Calculated volume per atom and band gap for crystals of space group R3m

This table holds calculated volume per atom and band gap for 12 crystals of space group R3m. The calculations used PBE and were run in the unnamed code.

| crystal | volume per atom (Å³) | band gap (eV) |
|---|---|---|
| ZrSi7 | 16.2 | 0.00 |
| CsZnSbO3 | 22.9 | 1.93 |
| SbSe3 | 24.9 | 0.00 |
| CdTeSe3 | 28.7 | 0.00 |
| ZnCd3Se3S | 27.1 | 0.70 |
| Al3B2As5 | 19.6 | 0.43 |
| BAs2 | 17.5 | 0.00 |
| CsI | 60.6 | 3.87 |
| GaBiSe3 | 26.2 | 0.54 |
| CdS | 26.1 | 1.01 |
| Nb2Br | 20.3 | 0.00 |
| LiSnF3 | 14.6 | 3.91 |

Although CsI and LiSnF3 match closely in band gap (3.87 eV against 3.91 eV), their volume per atom is clearly different (60.6 Å³ against 14.6 Å³). In this table, the band gap and the volume per atom show no clear relation.